Calculated net spin moment per atom and density of states near the Fermi level of crystals that contain oxygen

The net spin moment per atom and density of states near the Fermi level of the 17 crystals that contain oxygen in the following table are calculated values, obtained with PBE+U as implemented in GPAW. The crystal structures used here had been relaxed beforehand with PBEsol. The mean atomic mass needs no calculation of the crystal and is obtained from the formula alone.

```
crystal           structure  mean atomic mass (u)  net moment per atom (μB)  DOS within 0.2 eV of the Fermi level (states/eV per atom)
FeO               NiAs type                    36                       2.0                                                      0.374
Sr2VBiO6             P4/mmm                    53                       0.1                                                      0.051
VPb2SbO6               Amm2                    68                       0.2                                                      0.139
LaTi2FeO6             I-42m                    39                       0.4                                                      0.379
KLaHfFeO6             F-43m                    51                       0.4                                                      0.131
GaCuSn2O6              Pmm2                    47                       0.0                                                      0.111
ZnCoSeO                P3m1                    55                       0.7                                                      0.178
FeO                P4_2/mmc                    36                       2.0                                                      0.092
MnZnO2                 P3m1                    38                       1.2                                                      0.044
ZnCoTeO                P3m1                    67                       0.7                                                      0.485
Li2MnCoO4             I-4m2                    24                       0.9                                                      0.330
SrCaVO4                I4mm                    35                       0.1                                                      0.229
VO2                  rutile                    28                       0.3                                                      0.597
VCuTeO               P4/nmm                    65                       0.5                                                      0.256
CaVPbO4                I4mm                    52                       0.1                                                      0.173
LaFeO3     cubic perovskite                    49                       1.0                                                      0.126
La2MnFeO6               R-3                    48                       0.1                                                      0.213
```

No evident connection between the density of states near the Fermi level and the mean atomic mass emerges from these data. The density of states near the Fermi level is highest for VO2, at 0.597 states/eV per atom, and lowest for MnZnO2, at 0.044 states/eV per atom.